Calculations with PBEsol in GPAW gave the formation energy and Fermi velocity listed here for 9 crystals of space group I4/mmm.

| crystal | formation energy (eV/atom) | mean Fermi velocity (×10⁵ m/s) |
|---|---|---|
| Al3Ag | 0.0100 | 13.3 |
| InPb2 | 0.0230 | 12.0 |
| SiGe2 | 0.3376 | 12.0 |
| GaHg3 | 0.0247 | 12.0 |
| CdHg3 | 0.0031 | 11.7 |
| TiGe2 | -0.3550 | 4.3 |
| RbN2 | -0.1831 | 3.5 |
| Ti2Zn | -0.1651 | 2.8 |
| Rh2IrSn | -0.1575 | 2.2 |

SiGe2 had the highest formation energy, 0.3376 eV/atom, and TiGe2 the lowest, -0.3550 eV/atom. A higher formation energy tended to go with a higher Fermi velocity. This did not hold for Rh2IrSn and TiGe2. Rh2IrSn had a higher formation energy (-0.1575 eV/atom, against -0.3550 eV/atom for TiGe2), and yet its Fermi velocity was lower: 2.2 ×10⁵ m/s against 4.3 ×10⁵ m/s.